The values in this table are volume per atom, elastic constant C11 and density for 8 crystals that contain zirconium, calculated in VASP at the AM05 level. The mean atomic mass in the table is not a calculated result. It follows directly from the formula.

\begin{tabular}{lrrrrr}
\hline
crystal & structure & mean atomic mass (u) & volume per atom (Å³) & C11 (GPa) & density (g/cm³) \\
\hline
ZrPdGe & half-Heusler & 90.1 & 18.8 & 199.84 & 7.96 \\
ZrRu & CsCl type & 96.1 & 16.8 & 359.67 & 9.49 \\
La3ZrO & Pm-3m & 104.8 & 25.1 & 102.92 & 6.92 \\
BaZrO3 & cubic perovskite & 55.3 & 14.8 & 313.72 & 6.22 \\
ZrN & rock salt & 52.6 & 11.8 & 592.12 & 7.42 \\
Mg2ZrTiO6 & P4/mmm & 28.4 & 12.3 & 278.29 & 3.83 \\
ZrOs & CsCl type & 140.7 & 17.0 & 392.63 & 13.71 \\
ZrC & rock salt & 51.6 & 12.7 & 500.65 & 6.75 \\
\hline
\end{tabular}

At the top end of the elastic constant C11 column sits ZrN with 592.12 GPa. At the bottom end sits La3ZrO with 102.92 GPa. Crystals with a larger volume per atom tend to have a lower elastic constant C11, though this is a tendency rather than a strict rule.

ZrOs and Mg2ZrTiO6 are a case where the trend breaks. Although ZrOs has the larger volume per atom, at 17.0 Å³ versus 12.3 Å³, its elastic constant C11 is higher, at 392.63 GPa versus 278.29 GPa. The mean elastic constant C11 is 231.64 GPa for the 3 crystals that contain oxygen and 408.98 GPa for all the others.